The table lists the mean nearest-neighbour distance, density of states near the Fermi level and formation energy of 13 crystals of space group I4/mmm that contain carbon, calculated with r2SCAN+SOC in the unnamed plane-wave code.

| crystal | mean nearest-neighbour distance (Å) | DOS within 0.2 eV of the Fermi level (states/eV per atom) | formation energy (eV/atom) |
|---|---|---|---|
| ZrHf2C3 | 2.32 | 0.12 | −1.113 |
| Zr4CN2 | 2.27 | 0.49 | −1.445 |
| Hf2TaC3 | 2.25 | 0.20 | −1.029 |
| Hf4CN2 | 2.24 | 0.45 | −1.426 |
| Hf2TiC3 | 2.22 | 0.12 | −1.060 |
| Ti3WC4 | 2.16 | 0.28 | −0.846 |
| Ti3MoC4 | 2.15 | 0.29 | −0.836 |
| Ti3VC4 | 2.13 | 0.30 | −0.928 |
| Ti4CN2 | 2.08 | 0.59 | −1.482 |
| Tl2BC2 | 1.87 | 0.28 | 1.138 |
| Li2BC2 | 1.73 | 0.26 | 0.678 |
| Ga2BC2 | 1.68 | 0.14 | 0.655 |
| Ge2BC2 | 1.65 | 0.15 | 0.953 |

At 2.32 Å, the mean nearest-neighbour distance of ZrHf2C3 is the largest in the table. The smallest is that of Ge2BC2, at 1.65 Å. Across the table, the mean nearest-neighbour distance tends to be smaller in crystals whose formation energy is higher.

Compare Hf2TaC3 and Ti4CN2: the formation energy is −1.029 eV/atom for Hf2TaC3 and −1.482 eV/atom for Ti4CN2, while the mean nearest-neighbour distance is 2.25 Å and 2.08 Å. So the crystal with the higher formation energy here has the larger mean nearest-neighbour distance. Going down the group, the mean nearest-neighbour distance does not move in one direction: Ti4CN2 2.08 Å, Zr4CN2 2.27 Å, Hf4CN2 2.24 Å.